Comparing crystals that contain cadmium by formation energy and band gap

Below are 16 crystals that contain cadmium with their formation energy and band gap, as calculated in VASP with r2SCAN. Keep in mind that the mean atomic mass is worked out from the formula alone.

```
crystal,structure,formation energy (eV/atom),band gap (eV),mean atomic mass (u)
Nb2Cd3Sb4,P-43m,0.20,0.0,112
MgCd,Amm2,-0.08,0.0,68
LiCd3,P6_3/mmc,-0.20,0.0,86
CdCu2SnTe4,Aem2,-0.22,0.0,109
CdAg2SnSe4,Aem2,-0.34,0.0,95
HgCdTe2,Cm,-0.38,0.2,142
ZnCdHgTe3,Cm,-0.43,0.7,127
MgIn4CdTe8,F-43m,-0.49,0.5,115
BeCdHgSe3,P3m1,-0.53,0.6,93
Cd4TeSeS2,Pmmm,-0.56,0.0,90
CdS,P4_2/mnm,-0.76,1.7,72
ZnCd3S4,Pm,-0.83,1.7,66
Zn3Cd2Se2S3,R3m,-0.84,1.7,68
RbCdHCO3,P-6m2,-1.28,1.6,37
MgCdO2,I-42d,-2.04,1.7,42
CeCdCuO4,I4mm,-2.04,0.0,54
```

On the whole, the mean atomic mass and the formation energy go up together: a higher mean atomic mass tends to come with a higher formation energy. MgIn4CdTe8 and MgCd do not follow this. The mean atomic mass of MgIn4CdTe8 is higher (115 u versus 68 u), but its formation energy of −0.49 eV/atom is lower than the −0.08 eV/atom of MgCd. Averaged over the 3 crystals that contain oxygen, the formation energy is −1.79 eV/atom. For the rest it is −0.42 eV/atom.